### Crystals of space group R-3: birefringence and static permittivity

The table lists 12 crystals of space group R-3. For each, it gives the birefringence and static permittivity. All values were calculated with PBEsol in Quantum ESPRESSO.

```
crystal    birefringence, extraordinary less ordinary index  static relative permittivity
LiNbO3                                              -0.4193                            22
BaTiB2O6                                            -0.2581                            18
LiAsO3                                              -0.2368                            11
TiZnO3                                              -0.2368                            26
SrSnO3                                              -0.0931                            11
Ca3WO6                                              -0.0457                            14
Li3AlH6                                             -0.0405                             9
Ba2TaBiO6                                           -0.0279                            78
NaPF6                                                0.0008                             4
AlGaF6                                               0.0041                             6
GaInF6                                               0.0120                             6
CsBrF6                                               0.0222                             7
```

The birefringence tends to go against the static permittivity. Crystals whose static permittivity is higher mostly have a birefringence that is lower. An exception is Ba2TaBiO6 compared with LiAsO3. Its static permittivity is higher: 78 versus 11. Its birefringence is higher: -0.0279 versus -0.2368. The same kind of exception appears with CsBrF6 and NaPF6. CsBrF6 has the higher static permittivity of the two. It has 7, and NaPF6 has 4. The birefringence of CsBrF6 is nonetheless higher. CsBrF6 has 0.0222, and NaPF6 has 0.0008.